**Calculated density and volume per atom of crystals that contain indium**

Calculations with PBEsol in VASP give the density and volume per atom of 19 crystals that contain indium, collected in the table. The mean atomic mass requires no calculation, as the formula determines it.

```
crystal        structure  density (g/cm³)  volume per atom (Å³)  mean atomic mass (u)
MnCrInCu            P4mm              7.9                 15.00                 71.33
Ga2InAg3C3         P-62m              7.2                 15.76                 68.21
ScTaInC             P3m1              9.0                 16.29                 88.18
Al3InPd2            Fmm2              6.7                 16.90                 68.10
AlIn2AsN2             Cm              5.7                 17.43                 59.93
Ga3In2SbAs3N3       P31m              6.2                 18.51                 68.95
YSc3AlInP6          Pmm2              4.0                 19.05                 45.95
In2CuAg             P3m1              8.7                 19.19                100.26
InAg2Sn             P3m1              8.9                 21.00                112.32
LiIn2          CdI2 type              5.9                 22.02                 78.86
Al2GaInAsP3           Pm              3.8                 22.14                 50.79
AlGaIn2P4             P1              4.1                 22.70                 56.28
Ga2In2SbP3          Pmm2              4.9                 24.63                 72.97
Sc2InAs2P          P-6m2              4.1                 26.27                 64.26
Al2In4Sb2AsP3         Cm              4.8                 26.69                 77.05
InTlSb2           P4/mmm              8.4                 27.73                140.68
Ga2In4Sb3AsP2         P1              5.4                 28.11                 91.74
InBiSb          P6_3/mmc              8.7                 28.42                148.52
AlIn2Sb3              Pm              5.3                 32.74                103.65
```

In most cases, the density is higher where the mean atomic mass is higher. Compared with MnCrInCu, AlIn2Sb3 has a higher mean atomic mass, 103.65 u against 71.33 u, and nevertheless a lower density, 5.3 g/cm³ against 7.9 g/cm³. AlIn2Sb3 is the less dense of the two despite its heavier atoms, because they occupy more space: 32.74 Å³ per atom against 15.00 Å³ for MnCrInCu. Among these crystals, the density of ScTaInC is highest, at 9.0 g/cm³. That of Al2GaInAsP3 is lowest, at 3.8 g/cm³.